We take 10 crystals that contain gallium and compare their estimated Vickers hardness, Debye temperature and bulk modulus, calculated with MACE-MPA-0 using MACE. Mean atomic mass is read off the composition, so it is not a result of the runs.

```
crystal       structure  estimated Vickers hardness (GPa)  mean atomic mass (u)  elastic Debye temperature (K)  bulk modulus (GPa)
AlGa2In3Sb6        P31m                               3.2                 103.5                         209.90                  44
GaB5Sb3As3           Cm                               6.2                  59.5                         346.56                 102
Ga3In3As4P2        C222                               4.1                  76.3                         265.32                  61
GaInSbAs           Pmm2                               3.3                  95.3                         217.54                  47
Ga3InB2P6            C2                               6.3                  44.3                         403.81                  79
GaIn5As6             Cm                               3.3                  91.1                         220.50                  53
AlGa2InSbAs3         Cm                               4.0                  78.5                         259.32                  56
GaSb           wurtzite                               4.0                  95.7                         238.19                  50
AlGaPN           Pmn2_1                               6.5                  35.4                         449.24                  87
AlGa2In3As6          Cm                               3.7                  80.0                         246.27                  57
```

- GaB5Sb3As3 has the highest bulk modulus in the table, 102 GPa, while AlGa2In3Sb6 has the lowest, 44 GPa.
- As the mean atomic mass goes up, the bulk modulus mostly goes down.
- Compare GaB5Sb3As3 and Ga3InB2P6. The mean atomic mass of GaB5Sb3As3 is higher (59.5 u against 44.3 u), but its bulk modulus is higher (102 GPa against 79 GPa).
- Split the table: the 7 crystals that contain indium average 57 GPa in bulk modulus, the remaining ones 80 GPa.